# Table of density of states near the Fermi level and defect formation energy for carbon vacancies

Using VASP, the density of states near the Fermi level and defect formation energy of the 8 carbon vacancies collected in this table were computed with PBE.

| crystal | crystal structure | defect | DOS within 0.4 eV of the Fermi level (states/eV per atom) | defect formation energy (eV) |
|---|---|---|---|---|
| Sc3AlC | Pm-3m | C vacancy, cell of 39 atoms | 0.37 | 1.752 |
| Hf2Ti3NbC6 | C2/m | C vacancy (next to 2 Hf, 1 Nb and 3 Ti), cell of 23 atoms | 0.26 | 1.087 |
| Ti4C3N | R-3m | C vacancy (site 2 of 2), cell of 31 atoms | 0.28 | 1.010 |
| TiNb3C2N2 | P-6m2 | C vacancy, cell of 31 atoms | 0.47 | 0.935 |
| ZrTa3C4 | P2_1/m | C vacancy (next to 3 Ta and 3 Zr), cell of 31 atoms | 0.32 | 0.848 |
| Si2Ge3C3 | P3m1 | C vacancy (site 1 of 3), cell of 31 atoms | 0.18 | 0.237 |
| Ge3C | R3m | C vacancy, cell of 27 atoms | 0.19 | −0.713 |
| In2CO | R3m | C vacancy, cell of 27 atoms | 0.16 | −1.696 |

Moving to entries with a higher defect formation energy, one usually finds that the density of states near the Fermi level is higher as well. One deviation concerns the C vacancy in Hf2Ti3NbC6 and the C vacancy in TiNb3C2N2, where the defect formation energy is higher for the C vacancy in Hf2Ti3NbC6 (1.087 eV, compared with 0.935 eV for the C vacancy in TiNb3C2N2) but the density of states near the Fermi level of the C vacancy in Hf2Ti3NbC6 (0.26 states/eV per atom) is lower than that of the C vacancy in TiNb3C2N2 (0.47 states/eV per atom). Among these crystals, the C vacancy in TiNb3C2N2 has the highest density of states near the Fermi level, 0.47 states/eV per atom, and the C vacancy in In2CO the lowest density of states near the Fermi level, 0.16 states/eV per atom. On average, crystals that contain titanium (3 of them) show a density of states near the Fermi level of 0.34 states/eV per atom, and the others one of 0.24 states/eV per atom. Defect energies are for neutral defects, with atoms exchanged with the pure elements.